Here are formation energy, effective electron mass and minimum direct gap for 15 crystals that contain selenium. The calculations used PBE+D3(BJ) and were carried out in CP2K. The column of mean atomic mass comes from the chemical formula alone.

```
crystal     structure  formation energy (eV/atom)  electron mass (mₑ)  minimum direct gap (eV)  mean atomic mass (u)
HgPbTeSe          R3m                     −0.1523                0.08                    0.538                 153.6
Ag2SnPbSe4        I-4                     −0.1833                0.39                    1.042                 107.2
GaCu2BSe4         I-4                     −0.2664                0.10                    0.864                  65.4
Cd2PbSe3        I-4m2                     −0.4299                0.25                    0.946                 111.5
Sn3SeS5          P3m1                     −0.4635                0.34                    1.060                  66.2
GaIn5Se6           Cm                     −0.4730                0.07                    0.318                  93.1
In6Se5S            Cm                     −0.5163                0.07                    0.359                  93.0
Ga4TeSe2S        P2/m                     −0.5557                0.12                    0.714                  74.6
ZnCdSe2          P3m1                     −0.5865                0.07                    0.658                  83.9
Cd5TeSe2S2      I-4m2                     −0.6064                0.07                    0.478                  91.2
Ga8Se7S            Cm                     −0.6087                0.12                    0.802                  71.4
Li2GePbSe4        I-4                     −0.6182                0.75                    1.056                  76.2
Rb4SrSe2F2     P4/mmm                     −1.5826                0.39                    1.092                  69.5
K4SrSe2F2      P4/mmm                     −1.6878                0.43                    1.225                  48.9
Na4SrSe2F2     P4/mmm                     −1.7483                0.42                    1.446                  41.7
```

Crystals with a larger minimum direct gap mostly have a larger effective electron mass as well. Rb4SrSe2F2 and Li2GePbSe4 are one exception to this. The minimum direct gap of Rb4SrSe2F2 is larger (1.092 eV against 1.056 eV). Its effective electron mass is smaller (0.39 mₑ against 0.75 mₑ).